# A table of crystals of space group R3m and their maximum atomic spin moments

Below are calculated maximum atomic spin moments for 12 crystals of space group R3m. The calculations used r2SCAN and ran in the unnamed plane-wave code. A separate method, PBEsol, was used earlier to relax the crystal structures. The mean atomic mass is bookkeeping. It follows from the formula of each crystal.

| crystal | mean atomic mass (u) | max. spin moment of an atom (μB) |
|---|---|---|
| Mn2TeSe | 79.11 | 4.387 |
| MnCdSeS | 69.59 | 4.323 |
| MnZnSeS | 57.84 | 4.269 |
| CrCdSeS | 68.86 | 3.242 |
| MnHgSeS | 91.64 | 2.852 |
| CrMo2Si2N5 | 37.01 | 2.262 |
| Co3Ni4Pd8Pt | 91.13 | 2.186 |
| Co2RhRu2 | 84.58 | 1.979 |
| CoNi2Cu2 | 60.68 | 1.968 |
| NiPd2Pt | 116.65 | 0.943 |
| GaInCuO4 | 44.58 | 0.687 |
| CdCu3SiSnO8 | 41.27 | 0.678 |

At the top for maximum atomic spin moment stands Mn2TeSe, with 4.387 μB. At the bottom stands CdCu3SiSnO8, with 0.678 μB. Knowing the maximum atomic spin moment of a crystal in this table tells you little about its mean atomic mass. Look at MnZnSeS 4.269 μB, MnCdSeS 4.323 μB, MnHgSeS 2.852 μB. Only one element changes, down a single group, yet the maximum atomic spin moment changes direction along the way. 5 crystals in the table contain selenium. Their mean maximum atomic spin moment is 3.815 μB. For the rest, it is 1.529 μB.

These are calculated results. They do not show whether all of the crystals can be made, and some of them exist only on paper.